Below you'll find elastic constant C11, elastic constant C33, bulk modulus and shear modulus of 15 crystals of space group I4/mmm that contain oxygen, as calculated with SevenNet-0 in SevenNet 0.13.0.

```
crystal,C11 (GPa),C33 (GPa),bulk modulus (GPa),shear modulus (GPa)
Na2Li2I2O,43.95,27.01,21.1,9.9
Sr4Bi2O,53.48,57.54,34.9,13.3
Ca2ZnCl2O2,141.98,59.86,62.7,31.7
Sr4Sb2O,75.53,63.48,40.3,15.8
Sr4As2O,75.69,73.55,41.5,18.9
Ba4CaO5,103.61,87.74,57.4,30.4
Sr4P2O,83.99,98.70,50.4,26.3
Sb2SeO2,134.85,106.95,77.8,24.1
Ba4PbO5,103.27,108.68,65.3,30.4
Ba2NbO4,146.27,154.96,82.9,39.7
CaZn2O3,196.49,242.83,133.7,51.6
Ba2Hf2SO5,292.75,251.61,142.7,80.3
Hf2TiP2O,229.43,253.74,146.1,60.9
Zr2NbO6,317.36,393.61,210.6,80.5
Hf2TiC2O,378.23,504.84,232.3,123.3
```

Crystals with a higher shear modulus mostly have a higher elastic constant C11 as well, though not in every case. An exception shows up with Ba4PbO5, whose shear modulus of 30.4 GPa is higher than that of Sb2SeO2 (24.1 GPa). Its elastic constant C11, 103.27 GPa, is nonetheless lower than the 134.85 GPa of Sb2SeO2. Each heavier member of the group gives a smaller value of shear modulus: Sr4P2O 26.3 GPa, Sr4As2O 18.9 GPa, Sr4Sb2O 15.8 GPa, Sr4Bi2O 13.3 GPa. Hf2TiC2O has the highest shear modulus here (123.3 GPa), and Na2Li2I2O the lowest (9.9 GPa).